Computed Debye temperature, longitudinal speed of sound and formation energy of crystals of four elements

For 13 crystals of four elements, the table gives Debye temperature, longitudinal speed of sound and formation energy. The values come from MACE-MPA-0 calculations run in MACE.

```
crystal      structure  elastic Debye temperature (K)  longitudinal speed of sound (km/s)  formation energy (eV/atom)
MnFe2CoB2         Fmm2                         690.10                                 6.9                      -0.314
Y3ScIn2N6         Pmmm                         557.05                                 6.8                      -1.065
TiAlWC          P6_3mc                         526.98                                 6.7                      -0.478
Al4CoNi3Si4         Cm                         414.47                                 6.5                      -0.493
TiGeN2O             Cc                         404.36                                 5.5                      -1.225
Cu4SiGeS6           P1                         339.00                                 5.2                      -0.389
Fe5CoNiPt       P4/mmm                         353.62                                 5.0                      -0.027
ZnBeCdS3          P3m1                         315.83                                 5.0                      -0.737
TiGe3N4O2           P1                         412.91                                 5.0                      -0.915
Pt3IrSi2Ge2         Pm                         297.17                                 4.6                      -0.574
CaMn4ZnSe8       F-43m                         168.93                                 3.8                      -0.625
Cu2Ag2SO          Cmm2                         108.34                                 3.4                      -0.227
SrCaAg4O4           C2                         151.75                                 2.8                      -1.265
```

At the top of the range in formation energy stands Fe5CoNiPt with -0.027 eV/atom. At the bottom stands SrCaAg4O4 with -1.265 eV/atom. In this table, longitudinal speed of sound and formation energy show no clear relation.